Density, formation energy and mean nearest-neighbour distance for crystals that contain nitrogen

The table gives density, formation energy and mean nearest-neighbour distance for 9 crystals that contain nitrogen, calculated with SevenNet-0+D3(BJ) in SevenNet 0.13.0.

| crystal | structure | density (g/cm³) | formation energy (eV/atom) | mean nearest-neighbour distance (Å) |
|---|---|---|---|---|
| Th2TeN2 | I4/mmm | 9.6 | -1.913 | 2.5818 |
| Th2SeN2 | I4/mmm | 9.3 | -2.004 | 2.5522 |
| Ga5In2N7 | I-4m2 | 6.4 | -0.405 | 1.9931 |
| Si5SnN8 | F-43m | 4.8 | -0.847 | 1.8684 |
| Si5GeN8 | F-43m | 4.5 | -0.997 | 1.8374 |
| YAl2GaN4 | P-42m | 4.4 | -1.136 | 1.9782 |
| ZrSi5N8 | F-43m | 4.4 | -1.053 | 1.8634 |
| Zr2N2O | I4/mmm | 4.2 | -2.016 | 2.0544 |
| TiSiN2O | Cm | 3.0 | -1.774 | 1.7259 |

The tendency is for the density to be higher in crystals whose mean nearest-neighbour distance is larger. One exception: Zr2N2O has a larger mean nearest-neighbour distance than Si5SnN8, 2.0544 Å against 1.8684 Å, but a lower density, 4.2 g/cm³ against 4.8 g/cm³. The mean nearest-neighbour distance ranges from 1.7259 Å for TiSiN2O to 2.5818 Å for Th2TeN2.